## Crystals that contain niobium: calculated shear modulus and elastic constant C44

The table lists the shear modulus and elastic constant C44 of 10 crystals that contain niobium, calculated with PBEsol in the unnamed code. Whether all of these crystals can be made is not shown by the calculations. Some exist only on paper.

| crystal | shear modulus (GPa) | C44 (GPa) |
|---|---|---|
| NbVC (I-4m2) | 72 | 85.01 |
| NbRuMoC (P-6m2) | 120 | 86.28 |
| Ba3ZrNb2O9 (P-3m1) | 94 | 108.83 |
| NbGe2 (P6_222) | 118 | 110.38 |
| HfTiNbN3 (I4mm) | 162 | 115.96 |
| Ta2Nb2C3 (R3m) | 153 | 122.51 |
| Nb2Si2CN (P4mm) | 135 | 131.62 |
| NbW8 (I4/mmm) | 147 | 136.30 |
| Sc3NbN4 (Pm-3m) | 184 | 169.64 |
| Ta4NbP5 (P-6m2) | 130 | 211.52 |

The highest shear modulus in the table belongs to Sc3NbN4, at 184 GPa, and the lowest to NbVC, at 72 GPa. In general, the shear modulus is higher where the elastic constant C44 is higher. Compared with HfTiNbN3, Ta4NbP5 goes against the tendency. Its elastic constant C44 is higher (211.52 GPa against 115.96 GPa), but its shear modulus is lower (130 GPa against 162 GPa).